In the table, calculated values of the outward shift of the neighbours, maximum shift of a host atom and defect formation energy are given for 7 magnesium vacancies. The calculations were performed with SevenNet 0.13.0 at the SevenNet-0+D3(BJ) level.

| crystal | crystal structure | defect | mean outward shift of neighbours (Å) | max. shift of a host atom (Å) | defect formation energy (eV) |
|---|---|---|---|---|---|
| Mg2TiO4 | spinel | Mg vacancy, cell of 27 atoms | 0.122 | 0.1 | 9.0 |
| MgAl2SiO6 | P-3m1 | Mg vacancy, cell of 39 atoms | 0.169 | 0.2 | 9.0 |
| Mg2TiGeO6 | R3 | Mg vacancy (site 2 of 2), cell of 39 atoms | 0.109 | 0.1 | 8.5 |
| Mg3Zn4O7 | R3m | Mg vacancy (site 2 of 3), cell of 41 atoms | 0.320 | 0.3 | 8.5 |
| Mg3ZnO4 | Pm-3m | Mg vacancy, cell of 31 atoms | 0.110 | 0.1 | 7.7 |
| Mg5ZnO6 | C2/m | Mg vacancy (site 2 of 3), cell of 35 atoms | 0.127 | 0.2 | 7.6 |
| MgCl2 | CdI2 type | Mg vacancy, +1% biaxial strain in the (0001) plane, cell of 71 atoms | 0.183 | 0.2 | 5.8 |

The outward shift of the neighbours ranges from 0.109 Å for the Mg vacancy in Mg2TiGeO6 to 0.320 Å for the Mg vacancy in Mg3Zn4O7. A tendency is observed for the outward shift of the neighbours to be larger where the maximum shift of a host atom is larger. Neutral defects are considered, with energies referred to exchange of atoms with the pure elements.